### Calculated density of states near the Fermi level, maximum zone-centre phonon frequency without LO shift and minimum optical phonon frequency for crystals of three elements

Calculations with PBEsol in the unnamed plane-wave code gave the density of states near the Fermi level, maximum zone-centre phonon frequency without LO shift and minimum optical phonon frequency of the 7 crystals of three elements listed here.

```json
[
  {"crystal": "TiTaC2", "structure": "Pmmn", "DOS within 0.2 eV of the Fermi level (states/eV per atom)": 0.3, "max. phonon at Γ, no LO shift (cm⁻¹)": 672.05, "min. optical phonon at Γ (cm⁻¹)": 132},
  {"crystal": "Ni4Si3Ge", "structure": "R3", "DOS within 0.2 eV of the Fermi level (states/eV per atom)": 0.3, "max. phonon at Γ, no LO shift (cm⁻¹)": 371.55, "min. optical phonon at Γ (cm⁻¹)": 107},
  {"crystal": "Sc3Sb2S", "structure": "P-3m1", "DOS within 0.2 eV of the Fermi level (states/eV per atom)": 0.3, "max. phonon at Γ, no LO shift (cm⁻¹)": 287.21, "min. optical phonon at Γ (cm⁻¹)": 100},
  {"crystal": "Ti3NbN4", "structure": "Pmmm", "DOS within 0.2 eV of the Fermi level (states/eV per atom)": 0.4, "max. phonon at Γ, no LO shift (cm⁻¹)": 607.12, "min. optical phonon at Γ (cm⁻¹)": 165},
  {"crystal": "YCr2B6", "structure": "Immm", "DOS within 0.2 eV of the Fermi level (states/eV per atom)": 0.4, "max. phonon at Γ, no LO shift (cm⁻¹)": 928.32, "min. optical phonon at Γ (cm⁻¹)": 168},
  {"crystal": "In3Ni2Au", "structure": "Cmmm", "DOS within 0.2 eV of the Fermi level (states/eV per atom)": 0.5, "max. phonon at Γ, no LO shift (cm⁻¹)": 230.88, "min. optical phonon at Γ (cm⁻¹)": 61},
  {"crystal": "SrMgSi", "structure": "P-6m2", "DOS within 0.2 eV of the Fermi level (states/eV per atom)": 0.5, "max. phonon at Γ, no LO shift (cm⁻¹)": 338.03, "min. optical phonon at Γ (cm⁻¹)": 95}
]
```

A higher minimum optical phonon frequency generally went together with a higher maximum zone-centre phonon frequency without LO shift. Sc3Sb2S and SrMgSi did not follow this tendency. Sc3Sb2S had the higher minimum optical phonon frequency of the two (100 cm⁻¹ against 95 cm⁻¹), but its maximum zone-centre phonon frequency without LO shift of 287.21 cm⁻¹ was lower than the 338.03 cm⁻¹ of SrMgSi. YCr2B6 had the highest maximum zone-centre phonon frequency without LO shift in the table (928.32 cm⁻¹), and In3Ni2Au had the lowest maximum zone-centre phonon frequency without LO shift (230.88 cm⁻¹). The minimum optical phonon frequency of Ti3NbN4 (165 cm⁻¹) was close to that of YCr2B6 (168 cm⁻¹). Their maximum zone-centre phonon frequency without LO shift, however, was clearly different, at 607.12 cm⁻¹ and 928.32 cm⁻¹.